Here we look at 16 crystals that contain tellurium. For each one, PBE calculations in CP2K gave the density and density of states near the Fermi level shown in the table.

```
crystal       structure  density (g/cm³)  DOS within 0.2 eV of the Fermi level (states/eV per atom)
IrTe2              Pnnm            9.781                                                      0.823
Ni2Pd2Te2SeS       P3m1            7.748                                                      0.627
LaTe          rock salt            6.435                                                      0.597
Hg2TeS             R-3m            9.104                                                      0.558
Ta3Te5Se             Cm            8.968                                                      0.552
ReMoTe2C2          P2/m            8.635                                                      0.490
CrTe          NiAs type            6.235                                                      0.436
TaWTe8             P422            7.425                                                      0.353
ZrWTe8             P422            6.858                                                      0.317
Ta2GeTe            Imm2           11.802                                                      0.268
Cd2TeO             P3m1            5.962                                                      0.253
Cd3Te2S          I4/mmm            6.455                                                      0.245
CuAgGeTe3            Cm            5.672                                                      0.227
CdSnTeSe             C2            6.230                                                      0.205
MnZnTeO            P3m1            5.226                                                      0.083
Mg2Pb2Te3Se        Pmmm            6.300                                                      0.069
```

There is a clear tendency in the table. Crystals whose density of states near the Fermi level is higher usually have a density that is higher. Ta2GeTe and LaTe break the rule: LaTe has a higher density of states near the Fermi level (0.597 states/eV per atom against 0.268 states/eV per atom) and still a lower density (6.435 g/cm³ against 11.802 g/cm³).